For this part of the report, 16 crystals that contain tungsten were calculated with PET-OMat-S in UPET, and their elastic constant C13 and minimum optical phonon frequency are given in the table.

| crystal | structure | C13 (GPa) | min. optical phonon at Γ (cm⁻¹) |
|---|---|---|---|
| TaW2N3 | P-62m | 241.58 | 142.6 |
| TiCrWN3 | P-3m1 | 237.27 | 59.6 |
| V6WN7 | R-3 | 213.73 | -105.1 |
| CoCuW4 | R-3m | 210.84 | -83.5 |
| NbReW2 | P4mm | 179.66 | 121.1 |
| TaW2N3 | I4/mmm | 174.00 | -69.7 |
| W2MoC3 | P-6m2 | 171.15 | 139.2 |
| TiTaWC3 | I4mm | 170.38 | 109.3 |
| Ru2W | P-3m1 | 163.59 | -101.8 |
| Nb3W | P4/mmm | 162.56 | 134.3 |
| TiWSiC | R3m | 159.27 | 123.7 |
| HfTi3WC5 | R3m | 156.56 | 81.9 |
| NiWP2 | P-3m1 | 135.27 | 136.6 |
| MgPt2W | P4/mmm | 130.87 | 90.7 |
| WMoO6 | P6/mmm | 26.52 | -295.0 |
| WSeO6 | P4/mmm | -10.34 | -282.5 |

TaW2N3 (P-62m) had the highest minimum optical phonon frequency of all the crystals, 142.6 cm⁻¹, whereas the minimum optical phonon frequency of WMoO6 was the lowest, -295.0 cm⁻¹. Within this set of crystals, elastic constant C13 and minimum optical phonon frequency showed no clear connection. TaW2N3 (I4/mmm) and W2MoC3 had almost the same elastic constant C13 (174.00 GPa and 171.15 GPa), but their minimum optical phonon frequency differed clearly, at -69.7 cm⁻¹ and 139.2 cm⁻¹. For the 4 crystals that contain carbon, the mean minimum optical phonon frequency came to 113.5 cm⁻¹, compared with -21.1 cm⁻¹ for all the others.

Some frequencies in the phonon table were listed as negative. These were imaginary frequencies, and they showed that the structure was not stable in the form we calculated. These calculations did not show whether all of these crystals can actually be made, and some of them exist only on paper.